Crystals of space group P2/m that contain mercury compared by mean nearest-neighbour distance and density

Using VASP at the PBEsol level, we computed the mean nearest-neighbour distance and density of 6 crystals of space group P2/m that contain mercury. The table collects these results. The column with the mean atomic mass comes straight from the formula, not from the calculations.

```
crystal	mean atomic mass (u)	mean nearest-neighbour distance (Å)	density (g/cm³)
Mg3HgF8	35	2.012	4.815
Mg5Hg	54	2.999	4.105
GaAgHg2O4	80	2.036	9.368
GaHgSe2Br	102	2.620	6.225
HgSnPb2S4	108	2.837	7.530
SrCaHg4Bi4	177	3.181	10.609
```

No crystal in the table exceeds SrCaHg4Bi4 in density (10.609 g/cm³), and none falls below Mg5Hg (4.105 g/cm³). Compare the density with the mean atomic mass: where one is higher, the other is usually higher too. Compare Mg3HgF8 with Mg5Hg. Although Mg3HgF8 has the higher density of the two (4.815 g/cm³ against 4.105 g/cm³), its mean atomic mass of 35 u is lower than the 54 u of Mg5Hg. Compared with Mg3HgF8, the crystal Mg5Hg has heavier atoms but is still less dense. Its atoms take up more room, 21.71 Å³ against 12.23 Å³ per atom. With density equal to mean atomic mass divided by volume per atom, the larger volume explains the difference completely.